# Crystals that contain antimony and their formation energy and Fermi velocity

For 10 crystals that contain antimony I have computed the formation energy and Fermi velocity with r2SCAN+rVV10, using VASP 6.6.1. The results are collected in the table below. The mean atomic mass in the table is not a result of the calculations. It follows directly from the chemical formula.

```
crystal   structure  formation energy (eV/atom)  mean Fermi velocity (×10⁵ m/s)  mean atomic mass (u)
LiYbRhSb      F-43m                       −0.79                            4.45                   101
MgHfSb2        R-3m                       −0.44                            6.07                   112
InSb      rock salt                       −0.05                           10.01                   118
In2SbP         P4mm                        0.05                            4.82                    96
InAuSb2        P3m1                        0.07                            6.72                   139
AlSbAsP         R3m                        0.11                           10.00                    64
InBSbAs         R3m                        0.11                            7.78                    81
GaBSbAs         R3m                        0.24                            9.48                    69
BSbN2           R3m                        0.25                            5.22                    40
AlBSbAs         R3m                        0.27                            4.10                    59
```

The highest Fermi velocity in the table belongs to InSb and the lowest to AlBSbAs. I have looked for a pattern linking Fermi velocity and mean atomic mass in these data and found none that is clear. Stepping down the group in AlBSbAs 4.10 ×10⁵ m/s, GaBSbAs 9.48 ×10⁵ m/s, InBSbAs 7.78 ×10⁵ m/s does not change the Fermi velocity in a uniform direction. With a Fermi velocity of 10.01 ×10⁵ m/s, InSb is very close to AlSbAsP at 10.00 ×10⁵ m/s. The mean atomic mass, on the other hand, is 118 u for InSb and 64 u for AlSbAsP.